This exercise uses 10 lithium interstitials. Their maximum shift of a host atom and maximum gap near the Fermi level come from calculations with LDA in GPAW.

| crystal | crystal structure | defect | max. shift of a host atom (Å) | max. gap near the Fermi level (eV) |
|---|---|---|---|---|
| AlGa2InS6 | R3 | Li interstitial, cell of 31 atoms | 0.26 | 1.0 |
| Zn3CdSe3S | R3m | Li interstitial, cell of 33 atoms | 0.20 | 1.1 |
| GaP | R-3m | Li interstitial, cell of 29 atoms | 0.14 | 0.6 |
| GeC7 | P-43m | Li interstitial, cell of 33 atoms | 0.12 | 2.2 |
| NiSi3P4 | I-42m | Li interstitial, cell of 33 atoms | 0.11 | 0.3 |
| GaAs | wurtzite | Li interstitial, cell of 37 atoms | 0.10 | 0.5 |
| Al2InAs3 | P3m1 | Li interstitial, cell of 25 atoms | 0.10 | 0.9 |
| Si7Ge | R3m | Li interstitial, +1% biaxial strain in the (0001) plane, cell of 33 atoms | 0.09 | 0.3 |
| Si5Ge | C2/m | Li interstitial, cell of 25 atoms | 0.09 | 0.5 |
| Si | diamond | Li interstitial, cell of 33 atoms | 0.09 | 0.4 |

On average, the maximum gap near the Fermi level is 0.4 eV for the crystals that contain silicon, of which there are 4. It is 1.1 eV for the rest. Sort the crystals by maximum gap near the Fermi level. The maximum shift of a host atom then mostly grows as well. So a larger maximum gap near the Fermi level tends to mean a larger maximum shift of a host atom. The trend has exceptions. One is the Li interstitial in Si5Ge. Its maximum gap near the Fermi level is 0.5 eV, above the 0.3 eV of the Li interstitial in NiSi3P4. But its maximum shift of a host atom, 0.09 Å, is smaller than the 0.11 Å of the Li interstitial in NiSi3P4. The Li interstitial in GeC7 and the Li interstitial in AlGa2InS6 give a second exception. The Li interstitial in GeC7 has the larger maximum gap near the Fermi level, 2.2 eV against 1.0 eV. Yet its maximum shift of a host atom is smaller, at 0.12 Å against 0.26 Å for the Li interstitial in AlGa2InS6.